**Change in volume per atom and distance to the site's neighbours of point defects in crystals that contain tin**

Calculations with r2SCAN in GPAW give the change in volume per atom and distance to the site's neighbours of 17 point defects in crystals that contain tin, collected in the table below.

```
crystal      crystal structure                      defect  change in volume (%)  mean distance to neighbours (Å)
MgSnN2                     R3m   S-doped, cell of 28 atoms                 4.296                            2.418
Si6Ge5Sn                    Cm  Bi-doped, cell of 24 atoms                 3.026                            2.694
Cu3Sn                 P6_3/mmc                      25% Pb                 2.023                            2.791
Si5GeSn2                 P-42m  In-doped, cell of 32 atoms                 1.365                            2.582
Si11Sn                      Cm                    9.09% Ga                 1.293                            2.443
Cu5AgSn2                  Pmm2                      25% Sb                 0.915                            2.864
SiSn                      P3m1                    8.33% Al                 0.794                            2.639
Si7Sn                     Amm2  Bi-doped, cell of 32 atoms                 0.329                            2.630
ZnSnAs2                  I-42d                     6.25% S                 0.293                            2.546
Nb2SnC                P6_3/mmc                      25% Sb                 0.189                            3.095
CdCu2SnS4                I-42m   P-doped, cell of 32 atoms                 0.113                            2.359
Cu3Au3Sn5Bi               P3m1                    16.7% Ag                 0.037                            2.885
MnAuSn            half-Heusler                      25% Zn                −0.408                            2.735
Si7SnC8                     Cm                     12.5% N                −0.566                            1.964
Si3Ge5Sn2                 Imm2                       10% P                −1.000                            2.380
Nb3Sn                    Pm-3n                      25% As                −2.368                            2.869
Sn                    P6_3/mmc                     12.5% P                −5.513                            2.669
```

Nb2SnC with 25% Sb tops the list for distance to the site's neighbours with 3.095 Å, while Si7SnC8 with 12.5% N comes last with 1.964 Å. Set side by side, the distances to the site's neighbours and changes in volume per atom in the table do not follow each other in any obvious way. SiSn with 8.33% Al and Sn with 12.5% P have nearly the same distance to the site's neighbours, 2.639 Å and 2.669 Å, but clearly different changes in volume per atom: 0.794 % and −5.513 %. For distance to the site's neighbours, the 7 crystals that contain silicon average 2.476 Å, against 2.723 Å for the others.